Crystals that contain sulfur: minimum direct gap and volume per atom

In this exercise we work with 8 crystals that contain sulfur, whose minimum direct gap and volume per atom were computed at the rev-vdW-DF2 level in VASP.

| crystal | structure | minimum direct gap (eV) | volume per atom (Å³) |
|---|---|---|---|
| Cu2C2SN2O | Pm | 2.169 | 15.66 |
| HfPbSO2 | P4/mmm | 1.520 | 17.36 |
| SnSO | P3m1 | 0.211 | 17.92 |
| Mo4TeS7 | R3m | 1.443 | 18.98 |
| TiNiP2S6 | C2 | 0.392 | 19.05 |
| HfSeS | P2/m | 0.656 | 23.47 |
| W2Te3S | Cm | 0.999 | 24.21 |
| Bi2TeSeS | C2/m | 0.184 | 29.89 |

Reading down the column, Bi2TeSeS has the largest volume per atom, 29.89 Å³, and Cu2C2SN2O the smallest, 15.66 Å³. If the rows are compared pairwise, the one with the larger volume per atom usually has the smaller minimum direct gap. Against the tendency, W2Te3S combines a larger volume per atom than SnSO (24.21 Å³ against 17.92 Å³) with a minimum direct gap that is larger (0.999 eV against 0.211 eV). Similar volume per atom does not guarantee similar minimum direct gap, as Mo4TeS7 (18.98 Å³, 1.443 eV) and TiNiP2S6 (19.05 Å³, 0.392 eV) show. The 3 crystals that contain oxygen have a mean volume per atom of 16.98 Å³. The others average 23.12 Å³.